### Table of density and maximum zone-centre phonon frequency without LO shift for crystals that contain thulium

The table lists the calculated density and maximum zone-centre phonon frequency without LO shift of 10 crystals that contain thulium, obtained with PET-OMat-S in UPET 0.3.1. The mean atomic mass follows directly from the composition and is not a result of the calculations.

| crystal | density (g/cm³) | mean atomic mass (u) | max. phonon at Γ, no LO shift (cm⁻¹) |
|---|---|---|---|
| TmNiAs (half-Heusler) | 9.1 | 101 | 190.1 |
| TmInFe2 (Heusler) | 9.5 | 99 | 186.6 |
| TmAs (rock salt) | 8.5 | 122 | 151.7 |
| TmP (rock salt) | 7.6 | 100 | 213.6 |
| TmMg (CsCl type) | 6.1 | 97 | 214.2 |
| TmCd (CsCl type) | 9.2 | 141 | 105.3 |
| TmCo3Ag2 (P6/mmm) | 9.6 | 94 | 260.7 |
| TmHg (CsCl type) | 12.4 | 185 | 75.5 |
| TmSb (rock salt) | 8.4 | 145 | 130.3 |
| TmNiP (half-Heusler) | 8.4 | 86 | 238.1 |

Crystals with a higher maximum zone-centre phonon frequency without LO shift generally have a lower mean atomic mass. TmNiAs departs from this: its maximum zone-centre phonon frequency without LO shift is higher than that of TmInFe2 (190.1 cm⁻¹ against 186.6 cm⁻¹), yet its mean atomic mass is higher (101 u against 99 u). Along TmP 213.6 cm⁻¹, TmAs 151.7 cm⁻¹, TmSb 130.3 cm⁻¹, with one element descending its group, the maximum zone-centre phonon frequency without LO shift drops at every step.